## Crystals of space group C2/m and their minimum direct gaps

For this table we took 8 crystals of space group C2/m and ran LDA calculations in FLEUR to get their minimum direct gaps. The structures we used had already been relaxed with r2SCAN, a different method from the one used here. The mean atomic mass in the table was not a calculated result. It followed directly from the formula. These calculations could not show whether every one of these crystals can actually be made. Some exist only on paper.

| crystal | mean atomic mass (u) | minimum direct gap (eV) |
|---|---|---|
| Si | 28 | 0.443 |
| YSc6InN8 | 37 | 0.321 |
| AlInCu2O4 | 42 | 1.177 |
| ScIn2BN4 | 43 | 0.429 |
| Sn2OF5 | 44 | 2.600 |
| ScAlIn2N4 | 45 | 1.734 |
| ScGaIn2N4 | 50 | 1.220 |
| Tl6Br5Cl | 138 | 1.698 |

The largest minimum direct gap in the table belonged to Sn2OF5 (2.600 eV), and the smallest minimum direct gap belonged to YSc6InN8 (0.321 eV). On the whole, mean atomic mass and minimum direct gap moved together here. Where the mean atomic mass was higher, the minimum direct gap was mostly larger. ScGaIn2N4 and Sn2OF5 were among the cases that broke the trend. With 50 u, ScGaIn2N4 had a mean atomic mass that was higher than the 44 u of Sn2OF5, and still its minimum direct gap of 1.220 eV was smaller than the 2.600 eV of Sn2OF5.